**Results for crystals of three elements: volume per atom, transverse speed of sound, formation energy and elastic constant C12**

The table below gives the volume per atom, transverse speed of sound, formation energy and elastic constant C12 of 17 crystals of three elements, as calculated with PET-MAD-S 1.6 in UPET 0.3.1.

```
crystal	volume per atom (Å³)	transverse speed of sound (km/s)	formation energy (eV/atom)	C12 (GPa)
GaB4N5 (R3m)	6.9	7.4	-0.936	130
VW2N3 (R32)	9.7	3.4	-0.644	224
In4Sb3N (P-4m2)	28.9	1.9	0.025	36
NaSbN2 (I-42d)	15.6	2.7	0.055	30
LiIn2Pt (Heusler)	17.5	1.8	-0.594	79
Cu4SbAs (P4mm)	15.1	1.5	0.044	72
GeSn2Pb (R3m)	34.0	1.7	0.110	30
Cs4SnS4 (P-43m)	38.4	1.5	-1.212	8
Al3Cu4Ag3 (P3m1)	14.5	2.4	0.013	84
Zr3HfN4 (P-6m2)	11.9	4.4	-1.965	103
YSc4N5 (R-3m)	11.9	5.7	-2.146	82
Ag3SI (R3)	23.9	1.2	-0.230	34
BaSrH4 (P4/mmm)	18.6	2.9	-0.621	6
LiSrH3 (cubic perovskite)	11.0	4.0	-0.588	10
Cd2Hg5Se7 (R3m)	29.5	1.4	-0.402	38
RbAgS (P4/nmm)	25.6	1.7	-0.766	15
NbAl6W (P4/mmm)	15.2	3.8	-0.342	140
```

The volume per atom and the transverse speed of sound broadly run in opposite directions: the crystals with a larger volume per atom mostly have a lower transverse speed of sound. An exception is seen with In4Sb3N and Cu4SbAs: In4Sb3N has the larger volume per atom (28.9 Å³ against 15.1 Å³), yet its transverse speed of sound (1.9 km/s) is higher than that of Cu4SbAs (1.5 km/s). The tendency is also broken by GeSn2Pb and Ag3SI. Although a larger volume per atom is found for GeSn2Pb (34.0 Å³, compared with 23.9 Å³ for Ag3SI), its transverse speed of sound, 1.7 km/s, is higher than the 1.2 km/s of Ag3SI. Averaged over the 6 crystals that contain nitrogen, the transverse speed of sound comes to 4.2 km/s. The other crystals give a mean of 2.2 km/s.